Computed band gaps for crystals with the wurtzite structure

These are calculated values, not measured ones: band gaps for 12 crystals with the wurtzite structure, computed with PBE using Elk 10.4.9. The crystal structures were relaxed with r2SCAN beforehand, and these calculations use those geometries. The calculations do not produce the mean atomic mass. It is taken from the formula.

| crystal | mean atomic mass (u) | band gap (eV) |
|---|---|---|
| AlN | 20 | 4.2 |
| SiC | 20 | 2.3 |
| GaN | 42 | 2.0 |
| AlP | 29 | 1.9 |
| GaP | 50 | 1.4 |
| ZnTe | 96 | 1.2 |
| BAs | 43 | 1.1 |
| ZnO | 41 | 0.8 |
| WAs | 129 | 0.0 |
| InN | 64 | 0.0 |
| WN | 99 | 0.0 |
| InAs | 95 | 0.0 |

The series AlN 4.2 eV, GaN 2.0 eV, InN 0.0 eV changes one element down a group, and the band gap decreases at every step. There is a tendency for the band gap to be smaller where the mean atomic mass is higher. GaP and ZnO go against this: the mean atomic mass of GaP is higher (50 u against 41 u), yet its band gap is larger (1.4 eV against 0.8 eV). The comparison of ZnTe with InN likewise goes against the trend. The mean atomic mass of ZnTe is higher (96 u vs. 64 u), yet the band gap of ZnTe is larger (1.2 eV vs. 0.0 eV). Split the table into the 3 crystals that contain arsenic and the others: the mean band gap is 0.4 eV for the first group and 1.5 eV for the second.